### Crystals that contain phosphorus: computed minimum direct gap, volume per atom, formation energy and density

Here are 12 crystals that contain phosphorus. For each one we give the minimum direct gap, volume per atom, formation energy and density, calculated with revTPSS in VASP.

```
crystal,minimum direct gap (eV),volume per atom (Å³),formation energy (eV/atom),density (g/cm³)
Al3Ga2As3P2 (Imm2),1.44,21.906,-0.428,3.844
OsP2 (Pnnm),1.20,14.593,-0.495,9.565
K4CdP2 (R-3m),1.06,36.738,-0.345,2.136
Al3In2As3P2 (Imm2),1.41,23.992,-0.349,4.134
In3AsP2 (P3m1),0.28,26.756,-0.156,4.979
Al2SbP (P3m1),0.46,24.725,-0.251,3.470
Mg2PBr (P-6m2),0.98,24.709,-0.784,2.680
InP (wurtzite),0.74,25.924,-0.156,4.669
Cu3P (ReO3 type),0.40,20.321,0.508,4.527
Ca2PBr (P-6m2),1.59,31.786,-1.427,2.495
AlB2PN2 (I-4m2),1.22,9.394,-0.579,3.170
Al3B2As3P2 (Imm2),0.49,18.124,-0.132,3.567
```

Compare the minimum direct gap with the formation energy. On the whole, a larger minimum direct gap comes with a lower formation energy. Al3In2As3P2 and Mg2PBr break the pattern. Al3In2As3P2 has the larger minimum direct gap, at 1.41 eV against 0.98 eV. Its formation energy, -0.349 eV/atom, is higher than the -0.784 eV/atom of Mg2PBr. Ca2PBr has the largest minimum direct gap in the table, at 1.59 eV. In3AsP2 has the smallest minimum direct gap, at 0.28 eV.